## Minimum direct gap, mean nearest-neighbour distance, effective electron mass and density across crystals of space group I4/mmm that contain oxygen

The numbers below are calculated, not measured: minimum direct gap, mean nearest-neighbour distance, effective electron mass and density for 6 crystals of space group I4/mmm that contain oxygen, obtained with vdW-DF-cx in SIESTA 5.4.2.

| crystal | minimum direct gap (eV) | mean nearest-neighbour distance (Å) | electron mass (mₑ) | density (g/cm³) |
|---|---|---|---|---|
| CaO2 | 2.8 | 1.825 | 1.5 | 3.289 |
| SrO2 | 3.0 | 1.879 | 1.0 | 4.733 |
| Ca2SiO4 | 5.2 | 1.947 | 0.6 | 3.811 |
| BaO2 | 2.3 | 1.897 | 0.5 | 5.683 |
| K4Br2O | 1.1 | 2.788 | 0.4 | 2.507 |
| Mg3Cd2O5 | 2.0 | 2.182 | 0.2 | 5.504 |

The minimum direct gap ranges from 1.1 eV for K4Br2O up to 5.2 eV for Ca2SiO4. As a rough rule, crystals with a larger minimum direct gap here also tend to have a larger effective electron mass, though not in every case. Compare Ca2SiO4 with CaO2. Although Ca2SiO4 has the larger minimum direct gap, 5.2 eV against 2.8 eV, its effective electron mass of 0.6 mₑ is smaller than that of CaO2, 1.5 mₑ. Along CaO2 2.8 eV, SrO2 3.0 eV, BaO2 2.3 eV, where only one element changes down a group, the minimum direct gap is not monotonic.